The band gaps of crystals of space group P6_3/mmc

This table holds calculated band gaps for 12 crystals of space group P6_3/mmc. The method was HSE06, run in VASP. All structures had first been relaxed with PBE. The mean atomic mass comes from the formula alone. No calculation is needed for it.

| crystal | band gap (eV) | mean atomic mass (u) |
|---|---|---|
| Na3Bi | 0.17 | 69 |
| Ba3BiN | 1.25 | 127 |
| YScO3 | 4.92 | 36 |
| AlN | 4.56 | 20 |
| Na2O | 2.89 | 21 |
| GeO2 | 4.55 | 35 |
| AlCuO2 | 3.34 | 31 |
| SrAuBi | 0.00 | 165 |
| K3P | 0.80 | 37 |
| BaAgAs | 0.59 | 107 |
| C | 4.45 | 12 |
| Na3Sb | 0.99 | 48 |

Where the band gap is larger, the mean atomic mass is mostly lower. YScO3 and Na2O break the tendency. With 4.92 eV, the band gap of YScO3 is larger than the 2.89 eV of Na2O. Its mean atomic mass, 36 u, is higher than the 21 u of Na2O.

3 crystals in the table contain bismuth. Their mean band gap is 0.47 eV. The others average 3.01 eV. YScO3 has the largest band gap in the table, at 4.92 eV. SrAuBi has the smallest, at 0.00 eV.